**Computed elastic constant C11, elastic constant C13 and bulk modulus for crystals of three elements**

Each row of the table is one of 11 crystals of three elements, and the columns give the elastic constant C11, elastic constant C13 and bulk modulus. These values were obtained by calculation with rVV10 in the unnamed plane-wave code.

| crystal | structure | C11 (GPa) | C13 (GPa) | bulk modulus (GPa) |
|---|---|---|---|---|
| ScSiSe3 | R-3 | 98.3 | 12.6 | 33 |
| Bi2Sb2S3 | R-3m | 88.0 | 28.1 | 41 |
| NbSn3S8 | P-3m1 | 110.1 | 16.3 | 37 |
| Ga4TeSe3 | P3m1 | 76.9 | 12.7 | 29 |
| Ge4TeSe3 | R-3m | 88.1 | 14.5 | 29 |
| Mo4TeS7 | P3m1 | 191.6 | 13.8 | 55 |
| GePbC2 | P-6m2 | 246.5 | 8.0 | 56 |
| Nb3SnS8 | P-3m1 | 127.5 | 13.8 | 39 |
| CdPSe3 | R-3 | 77.1 | 13.4 | 30 |
| Sc2GeTe4 | R-3m | 71.9 | 18.6 | 34 |
| AlBP2 | P-4m2 | 215.1 | 66.1 | 108 |

Group the crystals by whether they contain selenium. The 4 that do have a mean bulk modulus of 30 GPa, the others one of 53 GPa. In this table, elastic constant C11 and bulk modulus tend to move in the same direction, with a higher elastic constant C11 in most cases pairing with a higher bulk modulus.

Ge4TeSe3 and Sc2GeTe4 run against this tendency. Ge4TeSe3 has the higher elastic constant C11 of the two (88.1 GPa and 71.9 GPa), while its bulk modulus is lower (29 GPa and 34 GPa). ScSiSe3 and Bi2Sb2S3 break the trend as well: ScSiSe3 has the higher elastic constant C11 (98.3 GPa against 88.0 GPa), yet its bulk modulus of 33 GPa is lower than the 41 GPa of Bi2Sb2S3.